We calculated shear modulus, volume per atom and transverse speed of sound for 9 crystals that contain nickel. All values come from SevenNet-0 calculations carried out in SevenNet.

```
crystal,shear modulus (GPa),volume per atom (Å³),transverse speed of sound (km/s)
CaMgNi4O8 (I-4),20.87,11.0,2.1
Fe2CoNi (Pmm2),48.62,11.4,2.4
Ni4Si3Ge (P2_1/m),35.79,12.5,2.3
MnNi2Pt (P2/m),53.08,12.8,2.1
CoNi4Pt3Si8 (Cm),40.29,13.4,2.2
Ni2Pt3Ru (C2/m),56.60,13.8,1.9
FeNiAuPt (Pmmm),47.97,14.2,1.8
NiPd2PtGe4 (Pm),19.86,15.9,1.4
YFeNiPt3 (P-6m2),46.09,17.0,1.9
```

In this table, shear modulus and transverse speed of sound show no clear relation to each other. Of all the entries, Ni2Pt3Ru reaches the highest shear modulus and NiPd2PtGe4 the lowest, with 56.60 GPa and 19.86 GPa respectively. Whether every crystal considered here can be made is not something these calculations can establish, and some exist only on paper.